**Calculated defect formation energy, maximum shift of a host atom and outward shift of the neighbours of cobalt vacancies**

The following 10 cobalt vacancies were calculated with PBE in the unnamed code, and the table gives their defect formation energy, maximum shift of a host atom and outward shift of the neighbours.

| crystal | crystal structure | defect | defect formation energy (eV) | max. shift of a host atom (Å) | mean outward shift of neighbours (Å) |
|---|---|---|---|---|---|
| V2CoNiSi2 | P-4m2 | Co vacancy, cell of 23 atoms | 1.8 | 0.287 | -0.137 |
| Fe6Co5Ni | Pmmm | Co vacancy (site 3 of 3), cell of 23 atoms | 1.6 | 0.097 | -0.092 |
| Fe4Co | I4/m | Co vacancy, cell of 24 atoms | 2.2 | 0.084 | -0.083 |
| MnFe2Co6Si3 | I4/mmm | Co vacancy (next to 4 Fe and 4 Si), cell of 23 atoms | 0.8 | 0.124 | -0.083 |
| VCoSi | half-Heusler | Co vacancy, cell of 23 atoms | 3.1 | 0.200 | -0.080 |
| TiCoSb | half-Heusler | Co vacancy, cell of 23 atoms | 2.2 | 0.039 | -0.037 |
| ZrCoBi | half-Heusler | Co vacancy, cell of 47 atoms | 1.6 | 0.034 | -0.026 |
| FeCo | C2/m | Co vacancy (14-fold site), cell of 23 atoms | 1.7 | 0.070 | -0.025 |
| CoSi2 | fluorite | Co vacancy, cell of 23 atoms | 2.5 | 0.025 | -0.025 |
| Al4CoCu2Ir | Cmm2 | Co vacancy, cell of 31 atoms | 2.1 | 0.095 | 0.017 |

The outward shift of the neighbours ranges from -0.137 Å for the Co vacancy in V2CoNiSi2 to 0.017 Å for the Co vacancy in Al4CoCu2Ir. The maximum shift of a host atom and the outward shift of the neighbours broadly move in opposite directions: a larger maximum shift of a host atom usually comes with a smaller outward shift of the neighbours. The tendency does not hold for the Co vacancy in Al4CoCu2Ir compared with the Co vacancy in TiCoSb. With a larger maximum shift of a host atom (0.095 Å, against 0.039 Å for the Co vacancy in TiCoSb), the Co vacancy in Al4CoCu2Ir has a larger outward shift of the neighbours, 0.017 Å against -0.037 Å. The 4 crystals that contain silicon have a mean outward shift of the neighbours of -0.081 Å. For the others the mean is -0.041 Å.

Energies are for neutral defects, with the pure elements as the source and sink of exchanged atoms.